Here are 17 crystals that contain tin. The columns show volume per atom, formation energy and density. These are calculated values. The method is MACE-MPA-0, and the program is MACE.

```
crystal	volume per atom (Å³)	formation energy (eV/atom)	density (g/cm³)
Zr4Ti3SnO16 (Pmm2)	12.30	-3.11	4.97
BaZr2SnO6 (Pmm2)	15.37	-2.97	5.78
Sr3ZrSn2O9 (Pmm2)	14.19	-2.68	5.74
Mg2SnO4 (Pbam)	11.54	-2.39	4.75
ZrTiSn2O6 (Fm-3m)	13.41	-2.38	5.85
SrSn2PbO6 (I-42m)	13.83	-1.96	7.54
TiSn3O8 (Pmmm)	10.66	-1.91	6.90
GeSnO4 (Cmmm)	11.13	-1.76	6.35
Zn4Ge3SnO12 (Cm)	15.43	-1.65	4.25
KAlSn2O6 (P4/mmm)	13.10	-1.47	5.06
HfSnSe4 (Cmmm)	27.08	-0.67	6.27
YGeSn (Cmcm)	24.04	-0.56	6.45
Na2MnSnTe4 (Cm)	30.26	-0.50	5.01
GaAu2Sn2Sb (P-4m2)	24.97	-0.12	9.12
Cu2AuSn (Amm2)	16.53	0.01	11.12
SnSb7 (R3m)	32.26	0.01	6.25
Ge4Sn3C (R3m)	24.16	0.29	5.66
```

Among these crystals, SnSb7 has the largest volume per atom. TiSn3O8 has the smallest one. The volume per atom and the formation energy tend to rise together. A larger volume per atom usually comes with a higher formation energy. Some crystals may not follow. BaZr2SnO6 and GeSnO4 break this trend. BaZr2SnO6 has the larger volume per atom of the two, 15.37 Å³ against 11.13 Å³. Yet its formation energy is lower: −2.97 eV/atom against −1.76 eV/atom. 10 of the crystals contain oxygen. Their mean volume per atom is 13.10 Å³. For the others it is 25.61 Å³.